Record of volume per atom and density of states near the Fermi level for crystals that contain silver

For 13 crystals that contain silver, the volume per atom and density of states near the Fermi level were calculated with r2SCAN+rVV10 using VASP. The results are tabulated below.

| crystal | volume per atom (Å³) | DOS within 0.2 eV of the Fermi level (states/eV per atom) |
|---|---|---|
| AgPt2IrMo4 (Pmm2) | 15.17 | 0.62 |
| AlAg (P-3m1) | 16.34 | 0.25 |
| TiCu4Ag (F-43m) | 13.06 | 0.65 |
| InAgO (P4/mmm) | 17.15 | 0.16 |
| ZrZnAg2 (Heusler) | 17.44 | 0.34 |
| Ag3Pd (P-6m2) | 16.40 | 0.33 |
| InAg (WC type) | 20.20 | 0.27 |
| AgPt2 (I4/mmm) | 15.75 | 1.11 |
| LiAg (CsCl type) | 15.29 | 0.27 |
| In4Ni3Ag (Im-3m) | 16.11 | 0.36 |
| CuAgPdSn (F-43m) | 16.04 | 0.30 |
| Ag2F (CdI2 type) | 14.54 | 0.11 |
| YAg (CsCl type) | 23.57 | 0.59 |

The largest volume per atom in the table was found for YAg, at 23.57 Å³. The smallest volume per atom was that of TiCu4Ag, at 13.06 Å³. The density of states near the Fermi level and the volume per atom did not follow each other in any clear way here.